**Table of band gap and electron affinity for a set of films that contain silicon**

The following table gives calculated values for 9 films that contain silicon. The band gap and electron affinity were computed with r2SCAN, and all runs were performed with the unnamed code. Before the present calculations, PBEsol had been used to relax the crystal structures.

```
crystal,crystal structure,film,band gap (eV),electron affinity (eV)
Sc2Si2O7(110),C2/m,15.2 Å,4.674,2.8
SiGeSn2(11-20),R3m,"4.2 Å, H-capped",1.947,3.2
SiGe(010),C2/c,"11.8 Å, H-capped",1.187,3.4
Si4Ge3SnC2(010),Cm,3.6 Å,1.037,4.0
Si5Ge4C(100),Imm2,3.7 Å,0.843,4.4
Si2GeC(100),Pmn2_1,6.8 Å,0.481,4.6
SiGe2Pb(11-20),P3m1,8.3 Å,0.351,4.4
Y2Sc2Si3(11-20),P-6m2,4.7 Å,0.170,3.4
Si3GeC(010),Cm,7.1 Å,0.147,4.9
```

The electron affinity ranges from 2.8 eV for Sc2Si2O7(110) to 4.9 eV for Si3GeC(010). A larger electron affinity is, for the most part, accompanied by a smaller band gap. This does not hold for Si5Ge4C(100) and Y2Sc2Si3(11-20). The electron affinity is 4.4 eV for Si5Ge4C(100) and 3.4 eV for Y2Sc2Si3(11-20), while the band gap is 0.843 eV and 0.170 eV, so the band gap of Si5Ge4C(100) is larger. Averaged over the 4 crystals that contain carbon, the electron affinity is 4.5 eV. For the remaining crystals the mean is 3.4 eV.